Volume per atom, shear modulus and longitudinal speed of sound for a set of crystals with the cubic perovskite structure

Calculated with SCAN in VASP, the volume per atom, shear modulus and longitudinal speed of sound of 9 crystals with the cubic perovskite structure are summarized in the following table.

```
crystal  volume per atom (Å³)  shear modulus (GPa)  longitudinal speed of sound (km/s)
MgTiO3                 11.059                 99.9                               9.674
PbTiO3                 12.169                112.3                               6.533
ZrSnO3                 14.208                 79.8                               6.797
SrZrO3                 14.237                 97.9                               7.516
PbZrO3                 14.340                 85.7                               5.982
CsCuCl3                23.774                 23.9                               4.201
CsHgCl3                29.958                 12.3                               3.255
CsCaCl3                31.237                 16.7                               4.166
CsPbCl3                35.769                 11.1                               3.177
```

A higher longitudinal speed of sound mostly goes together with a smaller volume per atom. Exceptions do occur. SrZrO3 has a higher longitudinal speed of sound than PbTiO3 (7.516 km/s against 6.533 km/s), yet its volume per atom is larger (14.237 Å³ against 12.169 Å³). Separating the 4 crystals that contain chlorine from the rest gives mean volumes per atom of 30.184 Å³ and 13.203 Å³, respectively. The volume per atom ranges from 11.059 Å³ for MgTiO3 to 35.769 Å³ for CsPbCl3.